**A table of formation energy, Debye temperature and volume per atom for crystals of space group C2/m**

This table collects calculated values for 8 crystals of space group C2/m. The properties shown are formation energy, Debye temperature and volume per atom, and every value comes from SevenNet-l3i5 calculations in SevenNet.

| crystal | formation energy (eV/atom) | elastic Debye temperature (K) | volume per atom (Å³) |
|---|---|---|---|
| Cu2AgIr | 0.2713 | 276.44 | 14.24 |
| CoNi2Pt3 | −0.0315 | 303.51 | 13.58 |
| Fe2Ni5 | −0.0776 | 416.95 | 10.98 |
| Ag3Au5Sn8 | −0.1169 | 140.14 | 23.80 |
| Hf4Ti4C5 | −0.7705 | 414.27 | 14.01 |
| HfMoN2 | −0.9779 | 376.48 | 11.16 |
| Zr2Ti3N5 | −1.6904 | 712.92 | 10.73 |
| La2TeSO2 | −2.5424 | 266.32 | 21.60 |

Comparing any two crystals in the table, the one with the higher Debye temperature will usually have the smaller volume per atom. This is a general pattern rather than a rule without exceptions. One exception is given by Hf4Ti4C5 and CoNi2Pt3, with values of Debye temperature of 414.27 K and 303.51 K and values of volume per atom of 14.01 Å³ and 13.58 Å³. Here the crystal with the higher Debye temperature, Hf4Ti4C5, has the larger volume per atom. The Debye temperature spans a range from 140.14 K for Ag3Au5Sn8 up to 712.92 K for Zr2Ti3N5. These are the lowest and highest values in the table.